# Crystals of space group Pmc2_1 that contain oxygen: Poisson's ratio and lattice parameter c

Calculated values of Poisson's ratio and lattice parameter c are given below for 7 crystals of space group Pmc2_1 that contain oxygen. All calculations used PBEsol and were run in the unnamed plane-wave code.

```
crystal  Poisson's ratio  c (Å)
AlCdNO              0.34  5.296
HfTiO4              0.28  6.124
ZrTiO4              0.27  6.126
SrTaNO2             0.27  5.742
HfMoO5              0.26  5.949
MoSnO5              0.25  5.474
HfWO5               0.22  6.014
```

The Poisson's ratio and the lattice parameter c do not appear to be related in any consistent way here. At the top of the range for Poisson's ratio is AlCdNO, with 0.34. At the bottom is HfWO5, with 0.22.